For 12 crystals of three elements we calculated the density of states near the Fermi level, bulk modulus and Poisson's ratio with PBE+D3(BJ), using CP2K 2026.2. The results are collected in the table below.

```
crystal                DOS within 0.2 eV of the Fermi level (states/eV per atom)  bulk modulus (GPa)  Poisson's ratio
Al2PN (P-4m2)                                                              0.082               122.3            0.277
LiAlAg2 (Heusler)                                                          0.264                87.6            0.299
LiInAg2 (Heusler)                                                          0.269                74.4            0.374
MgAuSn (half-Heusler)                                                      0.325                73.7            0.358
GeSn2C (P-4m2)                                                             0.133                69.3            0.257
MgCuSn (half-Heusler)                                                      0.323                67.5            0.238
LaZnCu (Imm2)                                                              0.739                66.2            0.380
GePb4C3 (P-43m)                                                            0.135                60.3            0.255
BaAlSi (P-6m2)                                                             0.471                52.2            0.187
BaAlGe (P-6m2)                                                             0.493                45.7            0.187
Ca2LiGa (Heusler)                                                          0.564                31.1            0.193
Ca2LiIn (Heusler)                                                          0.551                30.2            0.209
```

With almost equal bulk modulus, 67.5 GPa for MgCuSn and 66.2 GPa for LaZnCu, the two crystals still differ clearly in Poisson's ratio, at 0.238 and 0.380. The table shows a positive tendency between bulk modulus and Poisson's ratio. A higher bulk modulus mostly comes with a higher Poisson's ratio.

When Al2PN and LaZnCu are compared, the tendency is reversed: Al2PN has the higher bulk modulus, 122.3 GPa against 66.2 GPa, yet its Poisson's ratio is lower, 0.277 against 0.380. BaAlSi and Ca2LiIn form a further exception. BaAlSi has 52.2 GPa for its bulk modulus and Ca2LiIn has 30.2 GPa, so the bulk modulus of BaAlSi is higher. Even so, BaAlSi has a Poisson's ratio of 0.187, which is lower than the 0.209 of Ca2LiIn.